## Properties of sheets that contain germanium: ionisation energy and mean nearest-neighbour distance

The table lists the ionisation energy and mean nearest-neighbour distance of 17 sheets that contain germanium, as calculated with LDA in CP2K.

| crystal | form | ionisation energy (eV) | mean nearest-neighbour distance (Å) |
|---|---|---|---|
| Ge8Te5Se3 | single layer | 4.27 | 2.6049 |
| GeSnSe2S2 | single layer | 5.91 | 2.4920 |
| GeS | single layer | 4.80 | 2.3673 |
| GeAsSe | single layer | 5.64 | 2.3689 |
| GaGeTe | 2 layers | 4.80 | 2.4828 |
| GeC | 3 layers | 4.85 | 1.8302 |
| GeTe | 2 layers | 4.78 | 2.7406 |
| GeSn3Se8 | 2 layers | 5.97 | 2.6201 |
| Ge4TeSe3 | single layer | 4.32 | 2.5346 |
| Ge3Sb2O9 | 2 layers | 5.72 | 1.7598 |
| GeSn2S6 | single layer | 6.74 | 2.4355 |
| GeSiC2 | single layer | 5.04 | 1.7786 |
| GeBiSbTe4 | single layer | 5.15 | 2.9752 |
| GeO | single layer | 5.59 | 2.0511 |
| CrGeTe3 | single layer | 5.16 | 2.5636 |
| Ge6Te5S | single layer | 4.32 | 2.6011 |
| GeSn2Se6 | single layer | 5.91 | 2.6056 |

The mean nearest-neighbour distance ranges from 1.7598 Å for Ge3Sb2O9 to 2.9752 Å for GeBiSbTe4. No consistent tendency links the mean nearest-neighbour distance to the ionisation energy among the listed crystals. Although the ionisation energy is almost equal for GeAsSe (5.64 eV) and Ge3Sb2O9 (5.72 eV), the mean nearest-neighbour distance differs clearly, at 2.3689 Å against 1.7598 Å.